Crystals of space group R3m: maximum zone-centre phonon frequency without LO shift, Debye temperature and elastic constant C13

For 11 crystals of space group R3m, we calculated the maximum zone-centre phonon frequency without LO shift, Debye temperature and elastic constant C13 with PET-OMat-S, using UPET, and collect the results here.

| crystal | max. phonon at Γ, no LO shift (cm⁻¹) | elastic Debye temperature (K) | C13 (GPa) |
|---|---|---|---|
| Nb4CrCN4 | 665 | 593.8 | 191 |
| ScAl2In2N5 | 770 | 501.8 | 79 |
| TaVWC2 | 675 | 484.0 | 192 |
| FeCo3Ni | 278 | 442.0 | 81 |
| Al3In2P5 | 454 | 395.7 | 38 |
| Al5NiCu | 330 | 360.5 | 76 |
| Y2Ni2SiTe | 271 | 335.6 | 62 |
| Ni3Ag4Rh | 256 | 296.0 | 84 |
| Y2Pd2SiTe | 239 | 268.5 | 53 |
| Y2Pt2SiTe | 249 | 224.7 | 63 |
| MgZn4Te5 | 274 | 197.2 | 23 |

The highest maximum zone-centre phonon frequency without LO shift in the table belongs to ScAl2In2N5 (770 cm⁻¹), the lowest to Y2Pd2SiTe (239 cm⁻¹). Broadly, a higher maximum zone-centre phonon frequency without LO shift goes with a higher Debye temperature in this set. Compare MgZn4Te5 and Ni3Ag4Rh: MgZn4Te5 has the higher maximum zone-centre phonon frequency without LO shift, 274 cm⁻¹ against 256 cm⁻¹, yet its Debye temperature of 197.2 K is lower than the 296.0 K found for Ni3Ag4Rh. Compare FeCo3Ni and MgZn4Te5. Their maximum zone-centre phonon frequencies without LO shift are close, 278 cm⁻¹ and 274 cm⁻¹, yet their Debye temperatures are 442.0 K and 197.2 K. In the series Y2Ni2SiTe 271 cm⁻¹, Y2Pd2SiTe 239 cm⁻¹, Y2Pt2SiTe 249 cm⁻¹, the maximum zone-centre phonon frequency without LO shift neither rises nor falls all the way.